**Calculated density of states near the Fermi level and work function of films with (110) faces**

Listed below are 17 films with (110) faces. For each, the density of states near the Fermi level and work function were calculated with r2SCAN, using VASP 6.6.1. Atomic positions and cells were relaxed beforehand with LDA.

```
crystal         crystal structure                     film  DOS within 0.2 eV of the Fermi level (states/eV per atom)  work function (eV)
Ni3Sn2Sb2(110)               C2/m                   11.3 Å                                                       0.32               4.469
HgPd(110)                       –  11 Å, Hg at the surface                                                       0.33               4.418
Al2CuAg(110)                    –   8 Å, Ag at the surface                                                       0.35               4.367
TiN(110)                rock salt                    8.9 Å                                                       0.36               2.898
W3Si4Ge2(110)                C2/m                    7.6 Å                                                       0.43               4.286
HfTiN2(110)                P4/mmm                    8.7 Å                                                       0.43               2.069
LaAlGe(110)                I4_1md                    7.6 Å                                                       0.47               3.588
NbAlRu2(110)              Heusler                    8.6 Å                                                       0.49               4.475
Si2Sn(110)               I4_1/amd                    5.2 Å                                                       0.53               4.346
Fe2CoNi(110)               P4/mmm                    6.0 Å                                                       0.64               4.899
AlCo(110)               CsCl type                    5.9 Å                                                       0.69               4.887
ZrAl2Ru3(110)                   –  12 Å, Zr at the surface                                                       0.74               4.456
AlRu(110)               CsCl type                    8.4 Å                                                       0.78               4.703
FeCoNiPt(110)                P4mm                    3.7 Å                                                       0.83               4.935
W2Mo(110)                    Cmme                    5.1 Å                                                       0.88               4.300
MgAl2Ru3(110)                   –  12 Å, Mg at the surface                                                       1.00               3.968
TmZn(110)               CsCl type                    4.9 Å                                                       1.70               3.329
```

The work function ranges from 2.069 eV for HfTiN2(110) to 4.935 eV for FeCoNiPt(110). No clear link between the density of states near the Fermi level and the work function appears in these data.